The values below are calculated, not measured. They give the formation energy, density and mean nearest-neighbour distance of 7 crystals that contain germanium, from PBE runs in CP2K.

```
crystal             formation energy (eV/atom)  density (g/cm³)  mean nearest-neighbour distance (Å)
ZrHfTiGeO8 (P2)                         -2.837              5.6                               1.9500
TiNbGe4 (F222)                          -0.343              7.2                               2.6634
GeO2 (I4_1/amd)                         -1.427              5.3                               1.8930
Ge2SnTe3 (P4/mmm)                       -0.153              6.1                               3.0386
MgGeSn2O6 (R3)                          -1.532              5.5                               2.1045
Co3PdSi2Ge2 (Pm)                        -0.295              7.5                               2.3343
Ge2BiSbTe2Se3 (Cm)                      -0.171              5.9                               2.6991
```

The mean nearest-neighbour distance is largest for Ge2SnTe3 (3.0386 Å) and smallest for GeO2 (1.8930 Å). The formation energy and the mean nearest-neighbour distance tend to rise together. A higher formation energy usually comes with a larger mean nearest-neighbour distance. Compare GeO2 and ZrHfTiGeO8: formation energy -1.427 eV/atom and -2.837 eV/atom, mean nearest-neighbour distance 1.8930 Å and 1.9500 Å. Here the crystal with the higher formation energy has the smaller mean nearest-neighbour distance, against the trend.